Crystals of space group P2/m that contain tin: calculated lattice parameter b and formation energy

Using PBEsol as implemented in Quantum ESPRESSO 7.5, we computed the lattice parameter b and formation energy of 9 crystals of space group P2/m that contain tin. The table below summarizes these values.

| crystal | b (Å) | formation energy (eV/atom) |
|---|---|---|
| PtSnS4 | 3.7327 | −0.24 |
| SiGe2SnO8 | 2.9213 | −1.92 |
| Ni3AuSn4 | 4.0062 | −0.27 |
| Ag3AuSn4 | 4.3745 | −0.07 |
| Cu3AuSn4 | 4.1825 | −0.10 |
| PtSnTe4 | 4.0531 | −0.16 |
| PtSnSe4 | 3.8886 | −0.20 |
| PtSnO4 | 3.2007 | −1.11 |
| Si3Sn | 4.0321 | 0.11 |

The lattice parameter b ranges from 2.9213 Å for SiGe2SnO8 up to 4.3745 Å for Ag3AuSn4. As a rule, though not without exceptions, a larger lattice parameter b goes along with a higher formation energy in this set. An exception is Cu3AuSn4: its lattice parameter b is larger than that of Si3Sn (4.1825 Å against 4.0321 Å), yet its formation energy is lower (−0.10 eV/atom against 0.11 eV/atom). Of the entries, 3 crystals contain gold, and their mean lattice parameter b is 4.1877 Å, whereas the remaining crystals average 3.6381 Å.